Calculated basal-plane product of resistivity and mean free path, electron mean free path at 300 K and phonon-limited resistivity at 300 K of crystals of space group P4/mmm

For 12 crystals of space group P4/mmm, the basal-plane product of resistivity and mean free path, electron mean free path at 300 K and phonon-limited resistivity at 300 K are given in the following table. The values were obtained from calculations with PBEsol in the unnamed code. The column of mean atomic mass was not produced by the calculations. It is simply worked out from the formula.

```
crystal  mean atomic mass (u)  basal-plane product of resistivity and mean free path (×10⁻¹⁶ Ω m²)  electron mean free path at 300 K (nm)  resistivity from phonons at 300 K (μΩ cm)
Pt3Rh                  172.04                                                                  3.6                                    4.5                                       9.75
Nb3In                   98.38                                                                 13.1                                    6.2                                      25.54
Pt3Ru                  171.58                                                                  4.6                                    6.5                                       9.52
PdPt                   150.75                                                                  4.0                                    7.1                                       7.86
Ti2RuMo                 73.19                                                                  6.2                                    7.9                                       9.69
TiMoGe4                 72.39                                                                 13.1                                    8.5                                      20.41
In2Ag                  112.50                                                                 11.0                                   11.7                                      10.02
TiW3                   149.85                                                                  6.7                                   12.3                                       6.20
AlCu3                   54.41                                                                  7.0                                   18.6                                       3.99
InCuPd2                 97.80                                                                 21.8                                   27.6                                       6.79
ZnPd                    85.90                                                                 14.9                                   31.7                                       3.77
WMoSi4                  65.36                                                                 55.5                                   38.1                                      13.61
```

In general, the electron mean free path at 300 K tends to be longer where the basal-plane product of resistivity and mean free path is larger. This is a tendency, not a strict rule. Not all crystals follow the trend, as Nb3In and TiW3 show. The basal-plane product of resistivity and mean free path is larger for Nb3In (13.1 ×10⁻¹⁶ Ω m² versus 6.7 ×10⁻¹⁶ Ω m²), but the electron mean free path at 300 K of Nb3In, 6.2 nm, is shorter than that of TiW3, 12.3 nm. A mean basal-plane product of resistivity and mean free path of 24.9 ×10⁻¹⁶ Ω m² is found for the 3 crystals that contain molybdenum, and one of 9.6 ×10⁻¹⁶ Ω m² for all the others. The basal-plane product of resistivity and mean free path ranges from 3.6 ×10⁻¹⁶ Ω m² for Pt3Rh to 55.5 ×10⁻¹⁶ Ω m² for WMoSi4.